The table below lists the band gap and mean nearest-neighbour distance of 18 crystals of space group R-3m that contain nitrogen. All values were calculated with PBE in GPAW 26.7.0.

```
crystal,band gap (eV),mean nearest-neighbour distance (Å)
In2SeN,0.00,2.570
ZrRuN2,0.40,2.196
Zr3Ge3N8,1.19,2.054
La2PN,0.00,2.786
SiGe3Sn2N8,1.54,1.986
InAlN2,1.72,2.158
In2SN,0.00,2.523
MgZrN2,1.10,2.243
Hf5GeN8,0.58,2.101
NaTaN2,1.30,2.219
Sn2PN,0.00,2.570
Ba2N,0.00,2.778
TiSi5N8,0.92,1.835
TaCuN2,0.54,1.931
GaInN2,0.42,2.217
ZrNbN2,0.00,2.242
CaCN2,3.61,1.547
Hf2PN,0.00,2.385
```

Averaged over the 3 crystals that contain phosphorus, the band gap was 0.00 eV, compared with 0.89 eV for the remaining crystals. Crystals with a larger band gap generally had a smaller mean nearest-neighbour distance.

This did not hold for InAlN2 and TiSi5N8. The band gap of InAlN2, 1.72 eV, exceeded that of TiSi5N8, 0.92 eV, but the mean nearest-neighbour distance of InAlN2 was larger, at 2.158 Å against 1.835 Å. Another exception involved NaTaN2 and TaCuN2. Although NaTaN2 had the larger band gap, at 1.30 eV against 0.54 eV for TaCuN2, its mean nearest-neighbour distance of 2.219 Å was larger than the 1.931 Å found for TaCuN2.